### Density of states near the Fermi level and defect formation energy across hafnium vacancies

The density of states near the Fermi level and defect formation energy in this table came from PBE calculations run in CP2K, one for each of the 11 hafnium vacancies.

| crystal | crystal structure | defect | DOS within 0.4 eV of the Fermi level (states/eV per atom) | defect formation energy (eV) |
|---|---|---|---|---|
| ZrHf3C4 | R-3m | Hf vacancy (site 1 of 2), cell of 31 atoms | 0.30 | 9.72 |
| Hf2TiC3 | P-3m1 | Hf vacancy, cell of 23 atoms | 0.29 | 9.49 |
| HfB2 | P6/mmm | Hf vacancy, +1.6% biaxial strain in the (0001) plane, cell of 23 atoms | 0.15 | 5.88 |
| HfTaAlC | P-3m1 | Hf vacancy, cell of 31 atoms | 0.45 | 5.75 |
| Hf2Si2PI | P4mm | Hf vacancy (next to 4 P and 4 Si), cell of 23 atoms | 0.40 | 5.41 |
| Zr2Hf3C2N3 | Cm | Hf vacancy (site 1 of 3), cell of 29 atoms | 0.20 | 5.31 |
| Hf6Ta2TeSe14S | – | Hf vacancy (site 3 of 4), sheet, cell of 23 atoms | 0.28 | 4.92 |
| Hf4CN3 | Cmmm | Hf vacancy (next to 2 C and 4 N), cell of 31 atoms | 0.22 | 3.87 |
| Hf6NiSb2 | P-62m | Hf vacancy (14-fold site), cell of 26 atoms | 0.73 | 2.84 |
| Zr2HfN3 | I4/mmm | Hf vacancy, cell of 29 atoms | 0.26 | 2.44 |
| ZrHf4N5 | R-3m | Hf vacancy (site 1 of 2), cell of 29 atoms | 0.25 | 2.15 |

Looking down the density of states near the Fermi level column, the Hf vacancy in Hf6NiSb2 came out on top with 0.73 states/eV per atom, while the Hf vacancy in HfB2 was at the other end with 0.15 states/eV per atom. Put side by side, defect formation energy and density of states near the Fermi level showed no clear relation for these crystals. We grouped together the 4 crystals that contain nitrogen. Their density of states near the Fermi level averaged 0.23 states/eV per atom, while the other crystals averaged 0.37 states/eV per atom.

All defects were taken as neutral, with energies referred to atoms exchanged with the pure elements.